Computed values of the mean nearest-neighbour distance and density of states near the Fermi level are given for 14 films that contain silicon. We used PBEsol within the unnamed code.

| crystal | crystal structure | film | mean nearest-neighbour distance (Å) | DOS within 0.2 eV of the Fermi level (states/eV per atom) |
|---|---|---|---|---|
| Si3C(11-20) | R3m | 4.9 Å | 1.977 | 0.35 |
| TaSi3Ge2C2(11-20) | P3m1 | 8.4 Å | 2.034 | 0.30 |
| NiSi2(110) | fluorite | 7.6 Å | 2.309 | 0.27 |
| NiPtSi2(010) | Pmc2_1 | 11.6 Å | 2.312 | 0.49 |
| TiVSi2Ge2(110) | F222 | 4.1 Å | 2.412 | 0.52 |
| RuSi(110) | CsCl type | 10.3 Å | 2.470 | 0.36 |
| TiTaSi4(010) | Amm2 | 5.3 Å | 2.486 | 0.63 |
| ZrTiSi2(010) | Pmn2_1 | 13.4 Å | 2.502 | 0.55 |
| Ti7Ru14Si5Pb2(110) | – | 15 Å, Pb at the surface | 2.542 | 0.48 |
| TaWSi4(010) | Cmmm | 15.9 Å | 2.575 | 0.35 |
| LaPt2SiGe(010) | Pmm2 | 15.1 Å | 2.581 | 0.51 |
| Hf2SiGe3(100) | – | 8 Å, Si at the surface | 2.601 | 0.72 |
| MoSiAs(001) | – | 8 Å, As at the surface | 2.608 | 0.71 |
| TaSiGe(001) | – | 8 Å, Ge at the surface | 2.645 | 0.54 |

- We observe a positive trend between the mean nearest-neighbour distance and the density of states near the Fermi level. Exceptions may occur.
- The trend does not hold for TaWSi4(010) and TiVSi2Ge2(110). TaWSi4(010) has a mean nearest-neighbour distance of 2.575 Å, which is larger than the 2.412 Å of TiVSi2Ge2(110). Its density of states near the Fermi level of 0.35 states/eV per atom is still lower than the 0.52 states/eV per atom of TiVSi2Ge2(110).
- LaPt2SiGe(010) and TiTaSi4(010) form one more exception. The larger mean nearest-neighbour distance belongs to LaPt2SiGe(010) (2.581 Å, compared with 2.486 Å for TiTaSi4(010)). The density of states near the Fermi level of LaPt2SiGe(010), at 0.51 states/eV per atom, is lower than the 0.63 states/eV per atom found for TiTaSi4(010).
- The mean nearest-neighbour distance spans from 1.977 Å for Si3C(11-20) to 2.645 Å for TaSiGe(001).
- With mean nearest-neighbour distances of 2.575 Å and 2.601 Å, TaWSi4(010) and Hf2SiGe3(100) are almost equal in mean nearest-neighbour distance. Their densities of states near the Fermi level, 0.35 states/eV per atom and 0.72 states/eV per atom, are well apart.